# The volume per atom, Young's modulus and bulk modulus of crystals of space group P-3m1

Below you will find 16 crystals of space group P-3m1. Their volume per atom, Young's modulus and bulk modulus were calculated with PET-OMAD-S, and UPET was the program used.

| crystal | volume per atom (Å³) | Young's modulus (GPa) | bulk modulus (GPa) |
|---|---|---|---|
| Cs2RbCl3 | 32.290 | 26 | 18.44 |
| K2PdC2 | 23.410 | 41 | 36.38 |
| Pb3TeSe2 | 30.028 | 61 | 44.80 |
| Lu2Mg3Sc | 24.026 | 60 | 46.61 |
| BaGa2Au3 | 21.707 | 57 | 69.35 |
| Cd6SeS5 | 20.154 | 90 | 75.77 |
| Ga2PdSi2 | 17.194 | 72 | 76.84 |
| Zn2BeCu3 | 11.481 | 95 | 130.68 |
| Al2InNi3 | 12.900 | 142 | 141.81 |
| Al3CoRh2 | 12.539 | 243 | 187.54 |
| WMo2O9 | 13.682 | 299 | 221.06 |
| Al2Ru3Si | 12.755 | 285 | 221.53 |
| ZrTaC2 | 11.750 | 416 | 258.35 |
| Ti2VCN2 | 9.179 | 415 | 278.67 |
| Ti2MoN3 | 9.463 | 320 | 284.54 |
| HfMo2N3 | 10.365 | 308 | 318.46 |

Among these crystals, ZrTaC2 has the highest Young's modulus (416 GPa). The lowest value, 26 GPa, is found for Cs2RbCl3. Next, compare Young's modulus and bulk modulus. In this table, a higher Young's modulus usually goes along with a higher bulk modulus.

Looking closely, ZrTaC2 and HfMo2N3 do not fit the pattern. The Young's modulus is 416 GPa for ZrTaC2 and 308 GPa for HfMo2N3, while the bulk modulus is 258.35 GPa for ZrTaC2 and 318.46 GPa for HfMo2N3, so the bulk modulus of ZrTaC2 is lower. Of the crystals listed, 3 contain nitrogen. Their mean Young's modulus is 348 GPa, while the others have a mean of 145 GPa.